The workflow computed formation energy and lattice parameter b for 6 crystals of space group C222 that contain nickel. It used PBE as the method and CP2K as the program. The results are collected in the following table.

| crystal | formation energy (eV/atom) | b (Å) |
|---|---|---|
| Al8CoNiIr2 | -0.50 | 8.361 |
| Al8NiRhIr2 | -0.57 | 8.415 |
| Al8NiCuIr2 | -0.46 | 8.495 |
| Al8NiAgIr2 | -0.38 | 8.528 |
| Ta4Al11Ni | -0.29 | 8.578 |
| Ni2WMoSi8 | 0.01 | 9.009 |

The formation energy and the lattice parameter b mostly rise together. Where the formation energy is higher, the lattice parameter b is usually larger too. The tendency does not hold for every pair. For Al8CoNiIr2, the formation energy is higher than for Al8NiRhIr2 (-0.50 eV/atom and -0.57 eV/atom), but the lattice parameter b is smaller (8.361 Å and 8.415 Å).